The distance to the site's neighbours and change in volume per atom given here for 12 indium-doped crystals that contain oxygen are computed values. They come from PET-OMat-S+D3(BJ) calculations carried out with UPET.

```
crystal     crystal structure                      defect  mean distance to neighbours (Å)  change in volume (%)
SiGe3O8                    C2  In-doped, cell of 24 atoms                            2.045                  5.02
LaAlO3                   R-3c  In-doped, cell of 40 atoms                            2.097                  4.01
ZrHfGe2O8                 I-4  In-doped, cell of 24 atoms                            2.047                  3.98
MgZnO2                   Pmma  In-doped, cell of 32 atoms                            2.161                  3.32
Mg5Zn2O7                 C2/m  In-doped, cell of 42 atoms                            2.211                  2.72
AlGaO3                   C2/m  In-doped, cell of 30 atoms                            2.157                  2.72
BaTiO3                    R3m  In-doped, cell of 35 atoms                            2.144                  1.92
MgZnGeSnO6                 R3  In-doped, cell of 40 atoms                            2.183                  1.79
ZnGeO3                    R-3  In-doped, cell of 40 atoms                            2.095                  1.34
MgZnSn2O6                  R3  In-doped, cell of 40 atoms                            2.194                  0.63
SnSiO4                     P2  In-doped, cell of 36 atoms                            2.036                  0.48
Cr2CdO4                spinel  In-doped, cell of 28 atoms                            2.088                 -0.36
```

Of all crystals listed, In-doped SiGe3O8 has the largest change in volume per atom (5.02 %). In-doped Cr2CdO4 has the smallest change in volume per atom (-0.36 %). Distance to the site's neighbours and change in volume per atom show no clear relation in this table.